Reading a table of crystals that contain zinc: volume per atom and density

Consider the following 15 crystals that contain zinc. Their volume per atom and density were calculated using UPET at the PET-OMAD-S+D3(BJ) level, and the results are given in the table. The mean atomic mass listed here is fixed by the formula and is not part of the computed data.

```json
[
  {"crystal": "ZnCdTeSe (R3m)", "volume per atom (Å³)": 27.067, "density (g/cm³)": 5.9, "mean atomic mass (u)": 96},
  {"crystal": "Mg2ZnCdSe4 (P3m1)", "volume per atom (Å³)": 24.831, "density (g/cm³)": 4.5, "mean atomic mass (u)": 68},
  {"crystal": "ZnSnAs2 (I-42d)", "volume per atom (Å³)": 24.235, "density (g/cm³)": 5.7, "mean atomic mass (u)": 83},
  {"crystal": "ZnCdHgS3 (Imm2)", "volume per atom (Å³)": 22.260, "density (g/cm³)": 5.9, "mean atomic mass (u)": 79},
  {"crystal": "ZnGeAs2 (I-42d)", "volume per atom (Å³)": 21.718, "density (g/cm³)": 5.5, "mean atomic mass (u)": 72},
  {"crystal": "ZnSnP2 (I-42d)", "volume per atom (Å³)": 21.610, "density (g/cm³)": 4.7, "mean atomic mass (u)": 62},
  {"crystal": "ZnHgS2 (P3m1)", "volume per atom (Å³)": 21.409, "density (g/cm³)": 6.4, "mean atomic mass (u)": 83},
  {"crystal": "Zn6Se5S (Cm)", "volume per atom (Å³)": 21.133, "density (g/cm³)": 5.4, "mean atomic mass (u)": 68},
  {"crystal": "Zn3Se2S (Cmc2_1)", "volume per atom (Å³)": 20.605, "density (g/cm³)": 5.2, "mean atomic mass (u)": 64},
  {"crystal": "Mg3Zn4CdS8 (Pm)", "volume per atom (Å³)": 20.486, "density (g/cm³)": 3.6, "mean atomic mass (u)": 44},
  {"crystal": "ZnCdF4 (Cmmm)", "volume per atom (Å³)": 13.233, "density (g/cm³)": 5.3, "mean atomic mass (u)": 42},
  {"crystal": "Zn6AlGa2BN8 (P1)", "volume per atom (Å³)": 12.929, "density (g/cm³)": 4.9, "mean atomic mass (u)": 38},
  {"crystal": "Zn3CdSn2O8 (Pm)", "volume per atom (Å³)": 11.771, "density (g/cm³)": 6.8, "mean atomic mass (u)": 48},
  {"crystal": "Mg3Zn5O8 (Pm)", "volume per atom (Å³)": 11.617, "density (g/cm³)": 4.7, "mean atomic mass (u)": 33},
  {"crystal": "ZnCdC2O6 (R-3)", "volume per atom (Å³)": 10.189, "density (g/cm³)": 4.9, "mean atomic mass (u)": 30}
]
```

Of all the crystals listed, ZnCdTeSe has the largest volume per atom (27.067 Å³) and ZnCdC2O6 the smallest (10.189 Å³). As a general tendency, where the mean atomic mass is higher, the volume per atom is larger too. This does not hold for every pair. Although the mean atomic mass of ZnHgS2 (83 u) is higher than that of Mg2ZnCdSe4 (68 u), the volume per atom of ZnHgS2 is smaller: 21.409 Å³ against 24.831 Å³. If we group together the 3 crystals that contain oxygen, their volumes per atom average 11.192 Å³. The other crystals average 20.960 Å³.